The table lists the electron affinity, ionisation energy, minimum direct gap and mean nearest-neighbour distance of 17 films with (11-20) faces. We calculate all values with r2SCAN in the unnamed code.

```
crystal             crystal structure    film  electron affinity (eV)  ionisation energy (eV)  minimum direct gap (eV)  mean nearest-neighbour distance (Å)
Sc2AlInN4(11-20)                 R-3m   7.9 Å                    2.99                     4.0                      1.0                                2.079
NaBiO3(11-20)                     R-3   8.4 Å                    5.84                     7.2                      1.4                                2.109
MgZnSe2(11-20)                    R3m   4.1 Å                    3.09                     6.4                      3.3                                2.401
Al4GaSb5(11-20)                   R3m   6.5 Å                    4.80                     5.1                      0.5                                2.658
BaHfAs2(11-20)                   R-3m   4.0 Å                    2.68                     4.0                      1.3                                2.761
AlGaAsN(11-20)                   P3m1   3.6 Å                    3.02                     5.8                      2.7                                1.950
GaCuO2(11-20)                    R-3m   4.5 Å                    3.86                     4.7                      0.9                                1.837
KYS2(11-20)                      R-3m   8.1 Å                    2.00                     4.9                      2.9                                2.761
CdHg2Te2Se(11-20)                P3m1   6.9 Å                    4.04                     5.3                      1.3                                2.713
Zn2Cd3Se2S3(11-20)                R3m   8.1 Å                    3.98                     6.1                      2.1                                2.407
Ga2PN(11-20)                     P3m1   3.5 Å                    3.06                     5.7                      2.6                                1.939
LuGaO3(11-20)                     R3c  10.8 Å                    3.49                     6.9                      3.4                                1.943
GaInSb2(11-20)                    R3m   8.9 Å                    3.91                     4.8                      1.1                                2.695
MgO(11-20)                   wurtzite   6.6 Å                    2.16                     5.9                      3.7                                1.916
In4CdSb4S(11-20)                  R3m   9.1 Å                    3.75                     5.0                      1.2                                2.719
Al2SbP(11-20)                    P3m1   6.1 Å                    4.50                     5.3                      1.2                                2.413
BaSb2O6(11-20)                  P-31m  10.8 Å                    4.36                     7.3                      3.0                                2.029
```

The ionisation energy and the minimum direct gap follow a common trend: where the ionisation energy is higher, the minimum direct gap is usually larger too. One exception is Al4GaSb5(11-20): its ionisation energy is higher than that of BaHfAs2(11-20) (5.1 eV against 4.0 eV), yet its minimum direct gap is smaller (0.5 eV against 1.3 eV).